### The shear modulus, minimum optical phonon frequency and elastic constant C33 of crystals that contain platinum

Below are calculated values for 19 crystals that contain platinum. The table gives the shear modulus, minimum optical phonon frequency and elastic constant C33, computed with PET-OMat-S in UPET.

```
crystal     structure  shear modulus (GPa)  min. optical phonon at Γ (cm⁻¹)  C33 (GPa)
FePdPt           P3m1                71.21                             68.8     294.35
Al6CoPtIr4     P4/mmm                91.33                             45.3     250.99
MnPt4          I4/mmm                64.05                             57.1     215.20
CoNi2PtSi8       P4mm                41.22                             73.6     196.00
PtBi        NiAs type                30.38                             62.8     198.34
PdPtTe2         P-3m1                18.56                             51.0     130.78
PtAs        NiAs type                16.17                             24.1     256.79
MnCrCd2Pt2        R3m                16.64                             41.5     132.64
Al4Pt3Rh           R3                74.42                             91.9     272.28
Cu7Ag2Pt3       P-4m2                48.47                             57.6     203.08
CoNiPt2          P3m1                69.38                             44.4     317.08
Ti2CuPt        P4/mmm                31.84                             97.4     158.32
AlNi6Pt        P4/mmm                83.08                            124.0     259.10
TaNbPt6        P4/mmm                73.14                             75.5     333.83
NiCu3Pt2        P-3m1                73.87                             40.6     292.44
Ni9PdPt2       P4/mmm                86.05                             79.8     273.20
Co3Pt2Si10       R-3m                46.34                             27.3     227.45
PtIr3Sn4           R3                37.19                             44.4     158.00
MgIn3Pt2          R3m                20.01                             48.4     111.03
```

Crystals with a higher elastic constant C33 mostly have a higher shear modulus as well. Compare CoNiPt2 with Al6CoPtIr4. The elastic constant C33 is 317.08 GPa for CoNiPt2 and 250.99 GPa for Al6CoPtIr4. The shear modulus is 69.38 GPa for CoNiPt2 and 91.33 GPa for Al6CoPtIr4, so it is lower for the crystal with the higher elastic constant C33. PtAs and CoNi2PtSi8 also break the trend. PtAs has the higher elastic constant C33 (256.79 GPa against 196.00 GPa), but its shear modulus is lower (16.17 GPa against 41.22 GPa). At the top of the range in shear modulus is Al6CoPtIr4, with 91.33 GPa. At the bottom is PtAs, with 16.17 GPa. Of the crystals in the table, 3 contain aluminium. They average 82.94 GPa in shear modulus. The remaining crystals average 46.53 GPa. PtAs and AlNi6Pt are close in elastic constant C33, at 256.79 GPa and 259.10 GPa. In shear modulus they are far apart, at 16.17 GPa and 83.08 GPa. Calculations of this kind do not tell us whether each crystal can be made. Some of them exist only on paper.